**Lattice parameter a and density in a set of crystals of space group Aem2 that contain sulfur**

The table below lists the lattice parameter a and density of 12 crystals of space group Aem2 that contain sulfur, all calculated with r2SCAN in VASP.

```
crystal    a (Å)  density (g/cm³)
Cu2ZnSnS4  7.682             4.55
GaCuHg2S4  8.072             6.25
CdCu2GeS4  7.672             4.60
CuInS2     7.841             4.73
Mg2AlAgS4  7.875             2.95
CuAg2AsS4  7.849             4.76
La2TeSO2   6.174             6.04
In2CdS4    8.101             4.26
InAgS2     8.313             4.81
ZnCu2GeS4  7.508             4.40
ZnIn2S4    7.770             4.16
Zn2GaAgS4  7.712             4.41
```

The highest density belongs to GaCuHg2S4 (6.25 g/cm³). The lowest density belongs to Mg2AlAgS4 (2.95 g/cm³). In this table the density and the lattice parameter a are not related in any clear way.